The band gaps of crystals that contain gallium

For 10 crystals that contain gallium, the band gaps were calculated with PBE+SOC using GPAW. The results are collected in the following table. A note on structures. These were relaxed with PBEsol before the calculations here. Do not count the mean atomic mass among the results. You can work it out from the formula.

| crystal | band gap (eV) | mean atomic mass (u) |
|---|---|---|
| Ga2AsP (R-3m) | 0.0 | 61 |
| Ga3Pt2 (P-3m1) | 0.0 | 120 |
| GaInSb2 (P4/mmm) | 0.0 | 107 |
| GaAs (zinc blende) | 0.4 | 72 |
| AlGa2As3 (Cm) | 0.7 | 65 |
| GaIn2P3 (Imm2) | 0.9 | 65 |
| AlGa2As3 (Cc) | 0.9 | 65 |
| GaAlAs2 (P-4m2) | 1.1 | 62 |
| Ga3AsP2 (Imm2) | 1.4 | 58 |
| GaN (zinc blende) | 1.9 | 42 |

- The mean atomic mass and the band gap tend to move in opposite directions in this table. A crystal with a higher mean atomic mass will most often have a smaller band gap. A few may break the pattern.
- The trend does not hold for every pair. Compare AlGa2As3 (Cm) with Ga2AsP. The mean atomic mass of AlGa2As3 (Cm) is 65 u, that of Ga2AsP is 61 u. But the band gap of AlGa2As3 (Cm) is larger, at 0.7 eV against 0.0 eV.
- Look at one pair: Ga2AsP and GaAlAs2. The mean atomic mass hardly differs (61 u, 62 u). The band gap differs a good deal (0.0 eV, 1.1 eV).